Below are calculated values of the band gap, electron affinity and ionisation energy for 7 films with (0001) faces. The method throughout was PBE+D3(BJ), run in VASP. The crystal structures had been relaxed beforehand with PBE.

| crystal | crystal structure | film | band gap (eV) | electron affinity (eV) | ionisation energy (eV) |
|---|---|---|---|---|---|
| Na3P(0001) | P6_3/mmc | 17.7 Å | 0.45 | 2.23 | 2.67 |
| Ge3N4(0001) | P6_3/m | 7.8 Å | 0.72 | 5.21 | 5.93 |
| GeO2(0001) | P3_221 | 7.7 Å | 2.62 | 5.60 | 8.22 |
| InCu3O2(0001) | R-3m | 6.5 Å | 0.92 | 3.80 | 4.72 |
| Al2O3(0001) | R-3c | 6.6 Å | 4.85 | 2.07 | 6.92 |
| SiO2(0001) | P3_221 | 5.5 Å | 3.34 | 4.98 | 8.32 |
| Ga2O3(0001) | R-3c | 4.5 Å | 2.22 | 3.96 | 6.18 |

- The band gap is largest for Al2O3(0001) (4.85 eV) and smallest for Na3P(0001) (0.45 eV).
- Where the band gap is larger, the ionisation energy is mostly higher as well, though not in every case.
- InCu3O2(0001) goes against this: its band gap is larger than that of Ge3N4(0001) (0.92 eV against 0.72 eV), yet its ionisation energy is lower (4.72 eV against 5.93 eV).